Computed volume per atom, effective electron mass, density and formation energy, crystals of space group Pmm2

We calculate the volume per atom, effective electron mass, density and formation energy of 7 crystals of space group Pmm2 with PBEsol, using VASP, and collect the results in the table below.

```
crystal,volume per atom (Å³),electron mass (mₑ),density (g/cm³),formation energy (eV/atom)
Ba2ScNbO6,13.974,0.8,6.043,-3.18
ZrHfSO3,14.801,0.6,6.540,-2.92
Sc3Al2InN6,10.547,0.4,5.087,-1.37
Ba3Sn4PbO12,13.997,0.3,7.628,-2.10
Na2CdSiO4,10.903,0.3,4.768,-1.67
Zr3HfS8,19.933,0.2,4.920,-1.39
CaZnAsI,33.899,0.2,3.763,-0.71
```

For formation energy, the values run between -3.18 eV/atom for Ba2ScNbO6 and -0.71 eV/atom for CaZnAsI. The table shows a tendency for effective electron mass to fall where formation energy rises. The tendency does not hold for Sc3Al2InN6 and Ba3Sn4PbO12. With -1.37 eV/atom against -2.10 eV/atom, Sc3Al2InN6 has the higher formation energy, yet its effective electron mass (0.4 mₑ) is larger than that of Ba3Sn4PbO12 (0.3 mₑ). On average, the formation energy comes to -2.47 eV/atom for the 4 crystals that contain oxygen and to -1.16 eV/atom for the rest.